Computed densities of states near the Fermi level for crystals that contain bismuth

For this table we took 13 crystals that contain bismuth and ran SCAN calculations in VASP 6.6.1 to get their densities of states near the Fermi level. The structures we used had already been relaxed with r2SCAN, a different method from the one used here. Unlike the other columns, the mean atomic mass needed no calculation, since the formula fixed it.

| crystal | structure | mean atomic mass (u) | DOS within 0.2 eV of the Fermi level (states/eV per atom) |
|---|---|---|---|
| K2TaBiO6 | P4/mmm | 56 | 0.215 |
| InCuAu2Bi | P3m1 | 156 | 0.355 |
| GaIn2Bi2P | I-4m2 | 125 | 0.077 |
| Ni6Ag2BiSb | Pmm2 | 90 | 0.724 |
| AlGaBi2 | R3m | 129 | 0.052 |
| InNi4Bi | P-6m2 | 93 | 0.695 |
| Be2GeSnBi4 | I-4 | 131 | 0.082 |
| BiP3Te4Se2 | Imm2 | 97 | 0.467 |
| TiBiO3 | cubic perovskite | 61 | 0.468 |
| InAg4Bi | P-6m2 | 126 | 0.278 |
| NiBiO3 | cubic perovskite | 63 | 0.237 |
| InBi2 | P6/mmm | 178 | 0.493 |
| NiBiO3 | R-3c | 63 | 0.364 |

Of all the crystals, Ni6Ag2BiSb had the highest density of states near the Fermi level, 0.724 states/eV per atom, and AlGaBi2 had the lowest density of states near the Fermi level, 0.052 states/eV per atom. Knowing the mean atomic mass of a crystal in this set told us little about its density of states near the Fermi level. Among the 4 crystals that contain nickel, the average density of states near the Fermi level was 0.505 states/eV per atom, against 0.276 states/eV per atom among all the others.